The values in the table below are the formation energy and band gap of 13 crystals that contain tellurium, calculated with rev-vdW-DF2 using Quantum ESPRESSO.

| crystal | formation energy (eV/atom) | band gap (eV) |
|---|---|---|
| WMo3Te6Se2 (Pmm2) | -0.301 | 0.66 |
| W4Te7S (Pm) | -0.146 | 0.64 |
| Mo4Te7Se (Pm) | -0.269 | 0.62 |
| Sc3SbTe4Se2 (Pm) | -1.087 | 0.54 |
| Zn4SnTeSe4 (R3m) | -0.379 | 0.49 |
| Sn2Pb2Te3Se (Pm) | -0.346 | 0.39 |
| CdBi4Te7 (P-3m1) | -0.252 | 0.30 |
| Pt2MoTe3Se3 (P3m1) | -0.232 | 0.00 |
| TaW3Te2Se6 (P-6m2) | -0.466 | 0.00 |
| HfMoTe2S2 (P-6m2) | -0.673 | 0.00 |
| GaSbTeSe2 (Cm) | -0.252 | 0.00 |
| Te3CS (Cm) | 0.685 | 0.00 |
| GaInTe2 (Cm) | -0.256 | 0.00 |

The band gap and the formation energy do not seem to be connected in any obvious way here.